The following table holds the minimum optical phonon frequency and minimum direct gap of 10 crystals that contain chlorine. All values come from calculations with PBEsol in SIESTA 5.4.2.

\begin{tabular}{lrr}
\hline
crystal & min. optical phonon at Γ (cm⁻¹) & minimum direct gap (eV) \\
\hline
CsCuICl (P4/mmm) & -132 & 0.7 \\
Bi2SCl2O (P-4m2) & -67 & 1.4 \\
Bi2SeCl2O (P-4m2) & -82 & 1.4 \\
Sr2NCl (R-3m) & 113 & 2.0 \\
Rb2TiCl6 (Fm-3m) & 65 & 2.0 \\
PbClF (P4/nmm) & 52 & 3.3 \\
La2Br3Cl3 (P-6) & 75 & 3.4 \\
Li2AgCl3 (Immm) & 49 & 3.6 \\
LaClO (P4/nmm) & 126 & 4.1 \\
SrClF (P4/nmm) & 106 & 6.2 \\
\hline
\end{tabular}

- The minimum optical phonon frequency is highest for LaClO, at 126 cm⁻¹, and lowest for CsCuICl, at -132 cm⁻¹.
- The minimum direct gap and the minimum optical phonon frequency tend to move together: where the minimum direct gap is larger, the minimum optical phonon frequency is usually higher too.
- Li2AgCl3 departs from this tendency. Its minimum direct gap is larger than that of Sr2NCl (3.6 eV against 2.0 eV), but its minimum optical phonon frequency is lower (49 cm⁻¹ against 113 cm⁻¹).

We list imaginary phonon frequencies as negative numbers. Any negative entry therefore means that the structure is unstable in the given form.